Below are calculated density and elastic constant C44 for 13 crystals of two elements. The values come from SevenNet-l3i5 calculations run in SevenNet.

\begin{tabular}{lrr}
\hline
crystal & density (g/cm³) & C44 (GPa) \\
\hline
HfNb2 (cubic Laves) & 10.16 & 3 \\
Nb2S5 (I4/mmm) & 2.32 & 8 \\
NiW2 (fluorite) & 14.73 & 12 \\
AlSb (zinc blende) & 4.07 & 20 \\
AlAg2 (I4/mmm) & 7.85 & 26 \\
Pd2Si (P6\_3/mmc) & 9.17 & 32 \\
Fe3Pt2 (P4/mmm) & 13.71 & 37 \\
NiAg (R-3m) & 9.42 & 39 \\
CuRh (WC type) & 10.39 & 46 \\
MnSi2 (I4/mcm) & 4.91 & 60 \\
ScPd3 (Cu3Au type) & 9.34 & 62 \\
ZnO (zinc blende) & 5.45 & 63 \\
TaCo3 (Cu3Au type) & 12.31 & 88 \\
\hline
\end{tabular}

Of all entries, the density is highest for NiW2, at 14.73 g/cm³, and lowest for Nb2S5, at 2.32 g/cm³. No systematic dependence of the density on the elastic constant C44 is apparent.